The table below gives the mean nearest-neighbour distance and density of 17 crystals of space group Pmmm, as calculated with MACE-MPA-0 in MACE. The mean atomic mass in the table was not calculated but follows from the formula of each crystal.

\begin{tabular}{lrrr}
\hline
crystal & mean atomic mass (u) & mean nearest-neighbour distance (Å) & density (g/cm³) \\
\hline
FePd2Pt3 & 142 & 2.7306 & 15.715 \\
Fe2Ni3Pt3 & 109 & 2.6017 & 13.742 \\
Fe3Co3Pt2 & 92 & 2.5952 & 11.960 \\
MnFe3Ni5Pt3 & 92 & 2.5364 & 11.932 \\
Fe5Ni4Pt & 71 & 2.4927 & 9.809 \\
Mn2HgSn & 107 & 2.8863 & 9.747 \\
Fe3Co4Ni5 & 58 & 2.4936 & 8.585 \\
ZnCu3 & 64 & 2.5844 & 8.508 \\
SnPb2Se3 & 128 & 3.2186 & 8.130 \\
AlIn3N4 & 53 & 2.2162 & 7.453 \\
TiSn3O8 & 44 & 2.1513 & 6.904 \\
CrW3O12 & 50 & 1.9009 & 5.889 \\
Zr4Al3Ga & 64 & 2.9806 & 5.579 \\
Sc2AlInN4 & 36 & 2.1740 & 5.323 \\
Co2NiRuSi8 & 42 & 2.3386 & 5.111 \\
Zr2TiGeO8 & 36 & 1.9835 & 5.072 \\
ScCrB4 & 23 & 1.9347 & 4.486 \\
\hline
\end{tabular}

The density is highest for FePd2Pt3 (15.715 g/cm³) and lowest for ScCrB4 (4.486 g/cm³). The mean atomic mass and the density broadly rise together: the crystals with a higher mean atomic mass mostly have a higher density. This does not hold for SnPb2Se3 and Fe5Ni4Pt. The mean atomic mass of SnPb2Se3 is higher (128 u against 71 u), but its density is lower, at 8.130 g/cm³ against 9.809 g/cm³. The atoms of SnPb2Se3 occupy more room than those of Fe5Ni4Pt (26.212 Å³ against 12.004 Å³ per atom). As density is the mean atomic mass over the volume per atom, this is why SnPb2Se3 is the less dense crystal even though its atoms are heavier.